Below are calculated maximum shift of a host atom and defect formation energy for 13 point defects in crystals that contain titanium. The values come from SevenNet-0 calculations run in SevenNet.

```json
[
  {"crystal": "ZrTi3O8", "crystal structure": "Cm", "defect": "O interstitial, cell of 49 atoms", "max. shift of a host atom (Å)": 0.733, "defect formation energy (eV)": 1.16},
  {"crystal": "TiSb2", "crystal structure": "I4/mcm", "defect": "Ti interstitial, cell of 25 atoms", "max. shift of a host atom (Å)": 0.628, "defect formation energy (eV)": 1.32},
  {"crystal": "Ba2TiNbO6", "crystal structure": "P4/mmm", "defect": "Ba interstitial, cell of 31 atoms", "max. shift of a host atom (Å)": 0.541, "defect formation energy (eV)": 10.36},
  {"crystal": "Ti2TaNbRu4", "crystal structure": "P4/mmm", "defect": "B interstitial, cell of 33 atoms", "max. shift of a host atom (Å)": 0.378, "defect formation energy (eV)": 0.91},
  {"crystal": "Zr3TiO8", "crystal structure": "I-42m", "defect": "Ti interstitial, cell of 25 atoms", "max. shift of a host atom (Å)": 0.318, "defect formation energy (eV)": 1.22},
  {"crystal": "HfTiTe4", "crystal structure": "–", "defect": "Hf vacancy, sheet, cell of 35 atoms", "max. shift of a host atom (Å)": 0.249, "defect formation energy (eV)": 2.94},
  {"crystal": "TiIrO4", "crystal structure": "Pmmm", "defect": "Ir vacancy (site 2 of 2), cell of 23 atoms", "max. shift of a host atom (Å)": 0.239, "defect formation energy (eV)": 3.01},
  {"crystal": "Hf3Ti3N4O6", "crystal structure": "Amm2", "defect": "O vacancy (next to 4 Ti), cell of 47 atoms", "max. shift of a host atom (Å)": 0.216, "defect formation energy (eV)": 4.84},
  {"crystal": "HfTiGa4", "crystal structure": "I-4m2", "defect": "Ga-on-Ti antisite, cell of 24 atoms", "max. shift of a host atom (Å)": 0.215, "defect formation energy (eV)": 1.39},
  {"crystal": "TiAl4", "crystal structure": "Immm", "defect": "Al-on-Ti antisite, cell of 35 atoms", "max. shift of a host atom (Å)": 0.200, "defect formation energy (eV)": -0.59},
  {"crystal": "TiBe12", "crystal structure": "I4/mmm", "defect": "Be vacancy (14-fold site), cell of 51 atoms", "max. shift of a host atom (Å)": 0.188, "defect formation energy (eV)": 1.04},
  {"crystal": "TiSi3O8", "crystal structure": "C2/m", "defect": "Ti-on-Si antisite (site 2 of 2), cell of 36 atoms", "max. shift of a host atom (Å)": 0.144, "defect formation energy (eV)": -1.18},
  {"crystal": "Zr3TiWC5", "crystal structure": "R3m", "defect": "W-on-Zr antisite (site 2 of 3), cell of 30 atoms", "max. shift of a host atom (Å)": 0.099, "defect formation energy (eV)": 1.56}
]
```

In the table, the Ti-on-Si antisite in TiSi3O8 has the lowest defect formation energy, −1.18 eV, and the Ba interstitial in Ba2TiNbO6 the highest, 10.36 eV. In this set, knowing the defect formation energy gives no useful indication of the maximum shift of a host atom.